Below you'll find the work function and density of states near the Fermi level of 11 films that contain hafnium. Everything was calculated in GPAW at the PBE level. The atomic positions and cells were relaxed with PBEsol first.

| crystal | crystal structure | film | work function (eV) | DOS within 0.2 eV of the Fermi level (states/eV per atom) |
|---|---|---|---|---|
| HfCu(110) | CsCl type | 11.3 Å | 3.95 | 1.3 |
| ScHfCu2(110) | P4/mmm | 11.3 Å | 3.71 | 1.1 |
| HfOs(110) | CsCl type | 6.8 Å | 4.54 | 0.8 |
| Zr2HfN3(001) | Immm | 4.8 Å | 3.08 | 0.6 |
| HfTiGa2As2(100) | C2 | 8.9 Å | 4.25 | 0.6 |
| ZrHfSi2(010) | Pmc2_1 | 15.7 Å | 3.87 | 0.6 |
| HfRu(110) | CsCl type | 13.6 Å | 4.27 | 0.5 |
| HfSi2(100) | Fddd | 3.8 Å | 3.69 | 0.5 |
| HfN(001) | rock salt | 9.1 Å | 2.29 | 0.5 |
| HfTiSi2Ge2(100) | C2 | 8.7 Å | 4.07 | 0.4 |
| Hf2Si3Ge(100) | C2 | 8.8 Å | 4.02 | 0.4 |

HfOs(110) has the largest work function here, 4.54 eV. At the other end is HfN(001), with 2.29 eV. Sorting by work function doesn't put density of states near the Fermi level in any recognisable order here.